# Computed volume per atom, elastic constant C44 and elastic constant C12 in a set of crystals that contain nickel

Listed here are 7 crystals that contain nickel together with their volume per atom, elastic constant C44 and elastic constant C12. The values were computed with vdW-DF-C09 in SIESTA 5.4.2.

\begin{tabular}{lrrr}
\hline
crystal & volume per atom (Å³) & C44 (GPa) & C12 (GPa) \\
\hline
Ni2CN (P4/mmm) & 8.29 & 66 & 277.55 \\
Ni3Pt (Cu3Au type) & 11.72 & 154 & 200.01 \\
FeNi3 (Cu3Au type) & 10.65 & 142 & 183.01 \\
Ni3Si (Cu3Au type) & 10.44 & 143 & 179.69 \\
NiRuBi2 (P-3m1) & 20.19 & 66 & 90.73 \\
NiAuBi2 (P-3m1) & 22.43 & 38 & 80.03 \\
ZnNiBi2 (P-3m1) & 21.55 & 40 & 64.00 \\
\hline
\end{tabular}

The data indicate that a smaller volume per atom is usually found alongside a higher elastic constant C12. One departure from this concerns Ni3Pt and Ni3Si. Although the elastic constant C12 of Ni3Pt is higher, at 200.01 GPa against 179.69 GPa, its volume per atom is larger, at 11.72 Å³ against 10.44 Å³.

The volume per atom ranges from 8.29 Å³ for Ni2CN to 22.43 Å³ for NiAuBi2. Averaged over the 3 crystals that contain bismuth, the volume per atom is 21.39 Å³, against 10.28 Å³ for the remaining crystals.